This table holds the formation energy and band gap that I calculated for 12 crystals that contain fluorine. The calculations were done with LDA in GPAW 26.7.0. The column with the mean atomic mass comes from the formulas, not from the calculations.

\begin{tabular}{lrrrr}
\hline
crystal & structure & formation energy (eV/atom) & band gap (eV) & mean atomic mass (u) \\
\hline
BaAgTeF & P4/nmm & -2.0499 & 1.53 & 97.95 \\
Os2P2NF & Pc & -0.4371 & 0.31 & 79.24 \\
SrZnSbF & P4/nmm & -1.8826 & 0.00 & 73.44 \\
TiTl4SnF12 & P-3m1 & -2.6276 & 3.55 & 67.34 \\
SrZnAsF & P4/nmm & -2.0055 & 0.63 & 61.73 \\
RbF & rock salt & -2.8475 & 5.66 & 52.23 \\
CsKWF6 & P4\_2/mmc & -2.7435 & 0.00 & 52.20 \\
RbMgF3 & cubic perovskite & -3.5044 & 7.46 & 33.35 \\
CaF2 & fluorite & -4.2001 & 7.35 & 26.02 \\
Ti4H3F5 & P-43m & -1.8451 & 0.00 & 24.12 \\
NaF & rock salt & -2.8775 & 6.40 & 20.99 \\
Li2ClF & P4/mmm & -2.3932 & 6.11 & 17.08 \\
\hline
\end{tabular}

- The highest formation energy in the table belongs to Os2P2NF (-0.4371 eV/atom), the lowest to CaF2 (-4.2001 eV/atom).
- As a rule, the formation energy is lower where the band gap is larger, though not in every case.
- An exception is BaAgTeF: its band gap (1.53 eV) is larger than that of CsKWF6 (0.00 eV), yet its formation energy (-2.0499 eV/atom) is higher than that of CsKWF6 (-2.7435 eV/atom).
- Another exception concerns Os2P2NF and SrZnSbF: Os2P2NF has the larger band gap (0.31 eV against 0.00 eV), yet its formation energy is higher than that of SrZnSbF (-0.4371 eV/atom against -1.8826 eV/atom).